## Crystals of three elements: maximum atomic spin moment and volume per atom

The following table contains the maximum atomic spin moment and volume per atom of 8 crystals of three elements. None of the values are measured. They were obtained from calculations with PBE+U in VASP. While the other quantities were calculated, the mean atomic mass is obtained simply from the formula.

| crystal | max. spin moment of an atom (μB) | mean atomic mass (u) | volume per atom (Å³) |
|---|---|---|---|
| Eu3Te2S (P-3m1) | 6.7 | 124 | 33.3 |
| Tl6CoO4 (P4_2/nmc) | 2.6 | 123 | 27.2 |
| KEuSb3 (Fddd) | 6.8 | 111 | 34.7 |
| Eu2Ga10Pt (I4/mmm) | 6.7 | 92 | 20.5 |
| La4MnO7 (P6_3mc) | 4.5 | 60 | 16.2 |
| Rb2V4O7 (P-31m) | 1.9 | 37 | 13.8 |
| MgNi6O8 (P-1) | 1.7 | 34 | 13.0 |
| Na2Mn2F7 (Imm2) | 4.6 | 26 | 13.9 |

The largest maximum atomic spin moment in the table belongs to KEuSb3 (6.8 μB), while MgNi6O8 has the smallest (1.7 μB). A larger volume per atom usually goes together with a larger maximum atomic spin moment in this table. The comparison of Tl6CoO4 with Na2Mn2F7 runs against this pattern. Although Tl6CoO4 has a larger volume per atom (27.2 Å³ versus 13.9 Å³), its maximum atomic spin moment of 2.6 μB is smaller than that of Na2Mn2F7 (4.6 μB). The 3 crystals that contain europium have a mean maximum atomic spin moment of 6.7 μB, compared with 3.1 μB for the others.